For 8 hafnium vacancies I computed the maximum gap near the Fermi level, defect formation energy and outward shift of the neighbours with PBEsol in VASP, and the results are collected in the table below.

| crystal | crystal structure | defect | max. gap near the Fermi level (eV) | defect formation energy (eV) | mean outward shift of neighbours (Å) |
|---|---|---|---|---|---|
| BaSr2Hf3O9 | P4/mmm | Hf vacancy (site 1 of 2), cell of 29 atoms | 3.33 | 17.18 | 0.1 |
| ZrHf3O8 | P2/m | Hf vacancy (site 2 of 2), cell of 23 atoms | 3.15 | 17.71 | 0.2 |
| Hf2Si3C5 | P3m1 | Hf vacancy (site 1 of 2), cell of 29 atoms | 0.76 | 7.80 | -0.1 |
| HfSiC2 | P6_3mc | Hf vacancy, cell of 31 atoms | 0.38 | 7.67 | 0.0 |
| HfZn2GeO6 | R3 | Hf vacancy, cell of 39 atoms | 2.87 | 15.24 | 0.1 |
| HfTi3O8 | P-4m2 | Hf vacancy, cell of 47 atoms | 1.71 | 17.04 | 0.2 |
| ZrHfO4 | Pmmn | Hf vacancy, cell of 47 atoms | 3.81 | 17.21 | 0.2 |
| HfO2 | I4_1/amd | Hf vacancy, cell of 29 atoms | 4.03 | 18.43 | 0.2 |

As a rough rule in this table, the defect formation energy is higher for crystals whose maximum gap near the Fermi level is larger, although not every pair follows it. One pair that goes against the trend is the Hf vacancy in BaSr2Hf3O9 and the Hf vacancy in ZrHf3O8. The maximum gap near the Fermi level is 3.33 eV for the Hf vacancy in BaSr2Hf3O9 and 3.15 eV for the Hf vacancy in ZrHf3O8, while the defect formation energy is 17.18 eV and 17.71 eV, so the defect formation energy of the Hf vacancy in BaSr2Hf3O9 is lower despite its larger maximum gap near the Fermi level. Looking at the maximum gap near the Fermi level, the extremes are the Hf vacancy in HfO2 at 4.03 eV and the Hf vacancy in HfSiC2 at 0.38 eV. The defect energies are for neutral defects, with atoms exchanged with the pure elements.